For 9 crystals with the cubic perovskite structure I calculated the band gaps with vdW-DF-cx, using SIESTA. The results are in the table. The crystal structures had been relaxed with PBE before these calculations. Unlike the other columns, the mean atomic mass came from the formula alone.

```
crystal  mean atomic mass (u)  band gap (eV)
SrRuO3                  47.34            0.0
SrPbO3                  68.56            0.0
SrNbO3                  45.70            0.0
LaMnO3                  48.37            0.0
SrSnO3                  50.87            0.7
KNiF3                   30.96            1.2
SrTiO3                  36.70            1.8
CaZrO3                  35.86            3.2
RbMgF3                  33.35            7.0
```

There was a general tendency for a higher mean atomic mass to go with a smaller band gap. This did not hold for SrSnO3 compared with SrNbO3. With a higher mean atomic mass of 50.87 u against 45.70 u, SrSnO3 still had a larger band gap, 0.7 eV against 0.0 eV. For the 5 crystals that contain strontium, the band gap averaged 0.5 eV, compared with 2.9 eV for the remaining ones.